### Calculated shear modulus, elastic constant C33 and elastic constant C13 for crystals of space group I4mm

The table lists 10 crystals of space group I4mm with their shear modulus, elastic constant C33 and elastic constant C13. We calculated these values with PBEsol, using VASP. Some of these crystals exist only on paper. The calculations do not show which of them can be made.

| crystal | shear modulus (GPa) | C33 (GPa) | C13 (GPa) |
|---|---|---|---|
| Sc3Al3InN7 | 152.5 | 377 | 137 |
| LuScInN3 | 125.8 | 328 | 116 |
| Y2Sc4InN7 | 127.6 | 308 | 113 |
| AlFeMo | 114.0 | 288 | 179 |
| CrAlMo | 93.9 | 281 | 141 |
| NiCuRu | 93.7 | 271 | 192 |
| Al2NiAgRu | 82.8 | 218 | 126 |
| TiAlRu | 79.7 | 210 | 144 |
| CdSnO2 | 21.4 | 167 | 54 |
| BaCa3Sb2O | 26.3 | 50 | 25 |

The elastic constant C33 reaches its maximum of 377 GPa for Sc3Al3InN7. Its minimum, 50 GPa, belongs to BaCa3Sb2O. Crystals with a higher shear modulus tend to have a higher elastic constant C33. The trend is not strict. Y2Sc4InN7 and LuScInN3 run against this trend. Y2Sc4InN7 has the higher shear modulus (127.6 GPa against 125.8 GPa). Yet its elastic constant C33 is lower (308 GPa against 328 GPa). For the 3 crystals that contain indium, the elastic constant C33 averages 338 GPa. For the others, it averages 212 GPa.